### Calculated band gap and electron affinity of single layers that contain oxygen

Listed below are 7 single layers that contain oxygen with their band gap and electron affinity, all calculated with HSE06 using VASP. The crystal structures had been relaxed beforehand with a different method, PBEsol.

```
crystal	band gap (eV)	electron affinity (eV)
MgTiO3	5.10	1.135
Sb2O3	4.65	1.754
P2O3	5.41	1.790
Tl2O	1.40	3.816
Zr2HfSnO8	4.41	4.688
ZrSnO4	4.32	4.837
Ge2Sn2Se5O3	0.40	5.326
```

Of all entries, Ge2Sn2Se5O3 has the largest electron affinity (5.326 eV) and MgTiO3 the smallest electron affinity (1.135 eV). Most crystals with a larger band gap show a smaller electron affinity. An exception appears when P2O3 is compared with MgTiO3. With a band gap of 5.41 eV against 5.10 eV, P2O3 has the larger band gap, while its electron affinity (1.790 eV) is larger than that of MgTiO3 (1.135 eV). Averaged over the 3 crystals that contain tin, the electron affinity is 4.950 eV. The remaining crystals average 2.124 eV.